**Minimum direct gap and layer spacing for a set of sheets that contain hydrogen**

For 11 sheets that contain hydrogen we computed the minimum direct gap and layer spacing at the PBE+D3(BJ) level in VASP. The results are given in the following table.

```json
[
  {"crystal": "ZrV2H2O6", "form": "2 layers", "minimum direct gap (eV)": 2.8, "layer spacing (Å)": 5.653},
  {"crystal": "ZrP2H2O6", "form": "2 layers", "minimum direct gap (eV)": 4.3, "layer spacing (Å)": 5.468},
  {"crystal": "Mg2H2O3", "form": "2 layers", "minimum direct gap (eV)": 2.8, "layer spacing (Å)": 7.267},
  {"crystal": "CdH2O2", "form": "4 layers", "minimum direct gap (eV)": 1.9, "layer spacing (Å)": 4.616},
  {"crystal": "Ga3P3H2", "form": "2 layers", "minimum direct gap (eV)": 0.5, "layer spacing (Å)": 10.704},
  {"crystal": "SrH4O3", "form": "2 layers", "minimum direct gap (eV)": 4.2, "layer spacing (Å)": 5.875},
  {"crystal": "LiPH2O2", "form": "2 layers", "minimum direct gap (eV)": 5.4, "layer spacing (Å)": 6.026},
  {"crystal": "H6CNF", "form": "3 layers", "minimum direct gap (eV)": 1.0, "layer spacing (Å)": 4.495},
  {"crystal": "Li3AuH4O4", "form": "2 layers", "minimum direct gap (eV)": 1.4, "layer spacing (Å)": 5.372},
  {"crystal": "HC", "form": "4 layers", "minimum direct gap (eV)": 3.6, "layer spacing (Å)": 4.573},
  {"crystal": "Mg4H2O5", "form": "2 layers", "minimum direct gap (eV)": 2.6, "layer spacing (Å)": 11.916}
]
```

Looking at the minimum direct gap, LiPH2O2 comes out on top with 5.4 eV, and Ga3P3H2 comes last with 0.5 eV. In this table there is no clear relation between the minimum direct gap and the layer spacing. The mean minimum direct gap is 3.2 eV for the group of 8 crystals that contain oxygen, against 1.7 eV outside that group.